# Calculated density, shortest interatomic distance and volume per atom of crystals of three elements

For 7 crystals of three elements we calculated the density, shortest interatomic distance and volume per atom with PBEsol, using the unnamed plane-wave code. The results are collected in the table below. Mean atomic masses were computed from the chemical formulae and do not depend on the calculations.

```
crystal   structure  density (g/cm³)  mean atomic mass (u)  shortest distance (Å)  volume per atom (Å³)
TlGaO2         R-3m              9.8                 76.53                  2.039                  13.0
MnCoSi         Pnma              6.9                 47.32                  2.230                  11.4
CsCr3Sb5     P6/mmm              6.3                 99.74                  2.665                  26.2
Sr3Ru2O7     I4/mmm              6.3                 48.08                  1.922                  12.7
CaCd2P2       P-3m1              5.0                 65.37                  2.596                  21.6
Ca3SnO        Pm-3m              3.9                 50.99                  2.387                  21.8
Ca3SbN        Pm-3m              3.8                 51.20                  2.401                  22.2
```

In general, the shortest interatomic distance tends to be larger where the volume per atom is larger. The comparison of TlGaO2 with MnCoSi runs counter to this trend. Although TlGaO2 has the larger volume per atom of the two (13.0 Å³ against 11.4 Å³), its shortest interatomic distance is smaller (2.039 Å against 2.230 Å).